## Computed minimum direct gaps for crystals that contain selenium

The table lists the minimum direct gaps of 12 crystals that contain selenium, calculated with GLLB-SC in GPAW. Before these calculations, the crystal structures were relaxed with PBE. The mean atomic mass was not a calculated result but followed from the formula.

```
crystal,structure,minimum direct gap (eV),mean atomic mass (u)
Zn2Hg2SeS3,Pm,0.65,88.39
Cd3HgSe2S2,Cm,1.04,94.99
Hg2Pb2Te3Se,Cm,1.32,159.67
K6TaNbSe16,C2,1.61,73.83
Be2Cd2TeSe3,Pmm2,1.63,75.92
Ga2HgSe4,I-4,1.72,93.70
Sr3SiSe,P3m1,1.79,73.98
SnSe2,I-42d,2.51,92.22
Ca2Zn2SeS3,P3m1,2.80,48.26
Y2Se2S,P-6m2,2.99,73.56
MgZnSeS,Pmm2,3.59,50.18
MgSeO4,Cmcm,5.72,27.88
```

The minimum direct gap ranged from 0.65 eV for Zn2Hg2SeS3 to 5.72 eV for MgSeO4. As a tendency, crystals with a higher mean atomic mass showed a smaller minimum direct gap. SnSe2 and K6TaNbSe16 went against this. SnSe2 had the higher mean atomic mass, 92.22 u against 73.83 u, but its minimum direct gap, 2.51 eV, was larger than the 1.61 eV of K6TaNbSe16. For the crystals that contain mercury, 4 in all, the mean minimum direct gap came to 1.18 eV. The others averaged 2.83 eV.

Whether all of these crystals can be made was not settled by the calculations, and some are known only on paper.